Calculations with PBE, carried out in the unnamed code, provide the elastic constant C11, bulk modulus, minimum direct gap and formation energy of the 8 crystals that contain magnesium listed below.

```json
[
  {"crystal": "MgZn2Te3", "structure": "P3m1", "C11 (GPa)": 66.84, "bulk modulus (GPa)": 39.4, "minimum direct gap (eV)": 1.22, "formation energy (eV/atom)": -0.59},
  {"crystal": "Mg2Zn3Te3Se2", "structure": "R3m", "C11 (GPa)": 72.29, "bulk modulus (GPa)": 42.9, "minimum direct gap (eV)": 0.68, "formation energy (eV/atom)": -0.73},
  {"crystal": "MgZnSe2", "structure": "R3m", "C11 (GPa)": 81.88, "bulk modulus (GPa)": 49.8, "minimum direct gap (eV)": 1.55, "formation energy (eV/atom)": -0.97},
  {"crystal": "MgZn2Cd3O6", "structure": "P3m1", "C11 (GPa)": 133.78, "bulk modulus (GPa)": 102.3, "minimum direct gap (eV)": 0.15, "formation energy (eV/atom)": -1.36},
  {"crystal": "MgO", "structure": "zinc blende", "C11 (GPa)": 142.41, "bulk modulus (GPa)": 114.2, "minimum direct gap (eV)": 3.48, "formation energy (eV/atom)": -2.58},
  {"crystal": "Sr2MgWO6", "structure": "Fm-3m", "C11 (GPa)": 232.69, "bulk modulus (GPa)": 130.4, "minimum direct gap (eV)": 2.96, "formation energy (eV/atom)": -2.74},
  {"crystal": "Sr3MgNb2O9", "structure": "P-3m1", "C11 (GPa)": 243.55, "bulk modulus (GPa)": 135.2, "minimum direct gap (eV)": 3.02, "formation energy (eV/atom)": -2.92},
  {"crystal": "Mg2HfSnO6", "structure": "R3", "C11 (GPa)": 283.99, "bulk modulus (GPa)": 157.1, "minimum direct gap (eV)": 3.75, "formation energy (eV/atom)": -2.59}
]
```

The elastic constant C11 ranges from 66.84 GPa for MgZn2Te3 to 283.99 GPa for Mg2HfSnO6. The ranking by bulk modulus and the ranking by elastic constant C11 coincide for every crystal in the table. The 4 crystals that contain zinc have a mean elastic constant C11 of 88.70 GPa, compared with 225.66 GPa for the remaining crystals.